### The maximum zone-centre phonon frequency without LO shift and Young's modulus of crystals that contain tantalum compared

The table below lists the maximum zone-centre phonon frequency without LO shift and Young's modulus of 8 crystals that contain tantalum, all calculated with MACE-MPA-0+D3(BJ) in MACE.

```
crystal    structure  max. phonon at Γ, no LO shift (cm⁻¹)  Young's modulus (GPa)
Ta3SbO10          Pm                                   920                 207.34
CsLiTa2O6      Fm-3m                                   860                 281.66
ScTaO4          Cmmm                                   793                 232.18
Ba2YTaO6      P4/mmm                                   789                 202.13
ScTaPb2O6     P2_1/c                                   781                 172.58
YTaO4           P2_1                                   777                 204.33
Li2TaAsO6         R3                                   752                 127.31
Ba2Ta2O7       Fd-3m                                   735                 196.10
```

The maximum zone-centre phonon frequency without LO shift is highest for Ta3SbO10, at 920 cm⁻¹, and lowest for Ba2Ta2O7, at 735 cm⁻¹. If we order the crystals by maximum zone-centre phonon frequency without LO shift, the Young's modulus mostly increases along the list, so a higher maximum zone-centre phonon frequency without LO shift tends to come with a higher Young's modulus. One exception is Ta3SbO10 compared with CsLiTa2O6. Its maximum zone-centre phonon frequency without LO shift of 920 cm⁻¹ exceeds the 860 cm⁻¹ of CsLiTa2O6, while its Young's modulus of 207.34 GPa is lower than the 281.66 GPa of CsLiTa2O6.